Calculations with PBE in FLEUR supply the effective hole mass and minimum direct gap of 8 crystals of two elements, and these values make up the table below. It should be mentioned that the crystal structures had been relaxed with PBEsol before these values were calculated. Unlike the other columns, the mean atomic mass is not calculated but obtained from the formula of each crystal.

```
crystal           mean atomic mass (u)  hole mass (mₑ)  minimum direct gap (eV)
BaF2 (fluorite)                  58.44           3.408                    7.008
BaCl2 (fluorite)                 69.41           1.201                    5.656
BP (zinc blende)                 20.89           0.282                    3.425
BaSe (rock salt)                108.15           0.484                    2.160
Li3As (P6/mmm)                   23.94           0.582                    1.236
BaTe2 (I4/mcm)                  130.84           0.373                    1.180
ZnO (P4_2/mnm)                   40.69           0.418                    0.820
Si7Ge (Pmm2)                     33.65           0.208                    0.660
```

A larger effective hole mass is generally accompanied by a larger minimum direct gap in this table. The tendency does not hold in every case. Compare Li3As and BP: the former has the larger effective hole mass (0.582 mₑ against 0.282 mₑ), but its minimum direct gap is smaller (1.236 eV against 3.425 eV).